## Table of volume per atom, lattice parameter b and band gap for crystals of space group Pc that contain oxygen

This table lists the volume per atom, lattice parameter b and band gap of 8 crystals of space group Pc that contain oxygen, as calculated with PBEsol in GPAW. No calculation is involved in the mean atomic mass, which is taken from the formula.

```
crystal     volume per atom (Å³)  b (Å)  mean atomic mass (u)  band gap (eV)
ZnCdSiGeO6                   9.4   5.12                  37.4          2.144
ZrTiO4                      10.8   4.95                  33.8          2.913
HfWO4                       10.8   5.01                  71.1          0.000
ZrSnO4                      11.7   5.03                  45.7          3.051
MgZnO2                      11.9   5.65                  30.4          1.882
Pt2GeCO2                    12.6   5.41                  84.5          0.593
TaAsO4                      12.7   5.50                  53.3          2.619
TaSbO4                      13.2   5.57                  61.1          2.128
```

Of all entries, TaSbO4 has the largest volume per atom, at 13.2 Å³, and ZnCdSiGeO6 the smallest, at 9.4 Å³. The table shows a tendency for a larger lattice parameter b to go along with a larger volume per atom. Compared with TaAsO4, MgZnO2 has the larger lattice parameter b (5.65 Å against 5.50 Å), yet its volume per atom, at 11.9 Å³ against 12.7 Å³, is smaller.